Crystals of space group C2/m that contain oxygen: longitudinal speed of sound, minimum direct gap and shear modulus

This table contains calculated values of longitudinal speed of sound, minimum direct gap and shear modulus for 11 crystals of space group C2/m that contain oxygen. All calculations were done in VASP 6.6.1 using PBEsol.

```
crystal,longitudinal speed of sound (km/s),minimum direct gap (eV),shear modulus (GPa)
NbCuO3,3.93,1.2,22
MgH4Cl2O2,4.30,5.4,10
Sr2AgAuO4,4.31,1.5,33
Sr2PtSO6,4.43,2.1,35
Ta2CdO6,4.80,3.7,50
Ca2TaBiO6,5.65,2.4,57
Ge3PbO8,6.71,0.3,99
Al2Ga2GeO8,7.71,3.0,91
Na2AlCoO4,7.99,1.1,98
SiGe2SnO8,8.20,1.8,132
HfSi2GeO8,8.39,3.2,145
```

A clear trend of the shear modulus with the minimum direct gap is not found for these crystals. Of all crystals in the table, MgH4Cl2O2 has the largest minimum direct gap, at 5.4 eV. Ge3PbO8 has the smallest, at 0.3 eV.